Computed elastic constant C13 and density of selected crystals of space group P4mm that contain copper

For 12 crystals of space group P4mm that contain copper, the table reports the elastic constant C13 and density, computed at the MACE-MPA-0 level in MACE.

| crystal | C13 (GPa) | density (g/cm³) |
|---|---|---|
| TiAlCu2 | 115 | 6.009 |
| Mn3Al5CdCu3 | 106 | 6.123 |
| LiLaCu4Ge4 | 58 | 6.445 |
| LaScCu2Te2O2 | 41 | 6.471 |
| TiAlCuRh | 144 | 7.136 |
| AlCoNiCu | 141 | 7.322 |
| TiCdNiCu | 80 | 7.785 |
| CoNiCu2 | 125 | 8.866 |
| TaAlCoCu | 143 | 10.235 |
| Al3CuPtIr | 178 | 10.713 |
| Ti3Ta2CuRh4 | 163 | 10.734 |
| NiCuPtMo9 | 232 | 10.951 |

The elastic constant C13 ranges from 41 GPa for LaScCu2Te2O2 to 232 GPa for NiCuPtMo9. A higher density goes, for most of the crystals, with a higher elastic constant C13. One case that departs from this is LaScCu2Te2O2, whose density of 6.471 g/cm³ exceeds the 6.009 g/cm³ of TiAlCu2, while its elastic constant C13 of 41 GPa is lower than the 115 GPa of TiAlCu2.

These calculations do not indicate which of the crystals can actually be made. Some of the entries exist only on paper.